Using VASP, the maximum atomic spin moment and outward shift of the neighbours of 10 point defects in crystals that contain mercury were calculated with PBEsol. The results are tabulated below.

```
crystal      crystal structure                                                                  defect  max. spin moment of an atom (μB)  mean outward shift of neighbours (Å)
AlInHgTe4                  I-4                                     Te-on-In antisite, cell of 35 atoms                             0.177                                  0.20
ZnHgO2                     R3m                                            Hg vacancy, cell of 27 atoms                             0.218                                 -0.01
MgHgTeSe                   R3m                                     Mg-on-Te antisite, cell of 28 atoms                             0.004                                 -0.15
CdHgTeSe                  Pmm2                                     Te-on-Hg antisite, cell of 32 atoms                             0.509                                  0.08
VGaHg4O8                  F222                              Hg vacancy (site 2 of 2), cell of 27 atoms                             0.261                                  0.41
Mg2CdHgTe4                  Cm                                            Hg vacancy, cell of 31 atoms                             0.010                                 -0.29
HgZnTe2                    R3m  Zn vacancy, +2.4% biaxial strain in the (0001) plane, cell of 27 atoms                             0.003                                 -0.06
Al4FeHgS8                F-43m                                            Al vacancy, cell of 27 atoms                             3.417                                  0.05
HgS                zinc blende                                            Hg vacancy, cell of 31 atoms                             0.000                                 -0.18
Zn3HgTe2Se2               Pmm2                              Zn vacancy (site 3 of 3), cell of 31 atoms                             0.000                                 -0.17
```

Crystals with a larger outward shift of the neighbours mostly have a larger maximum atomic spin moment as well. Not all crystals follow this pattern. For the Te-on-In antisite in AlInHgTe4, the outward shift of the neighbours is 0.20 Å and thus larger than the 0.05 Å of the Al vacancy in Al4FeHgS8, while the maximum atomic spin moment of the Te-on-In antisite in AlInHgTe4 (0.177 μB) is smaller than that of the Al vacancy in Al4FeHgS8 (3.417 μB). Against the tendency as well, a maximum atomic spin moment of 0.003 μB is computed for the Zn vacancy in HgZnTe2, which is smaller than the 0.010 μB of the Hg vacancy in Mg2CdHgTe4, although the outward shift of the neighbours of the Zn vacancy in HgZnTe2 (-0.06 Å) is larger than that of the Hg vacancy in Mg2CdHgTe4 (-0.29 Å).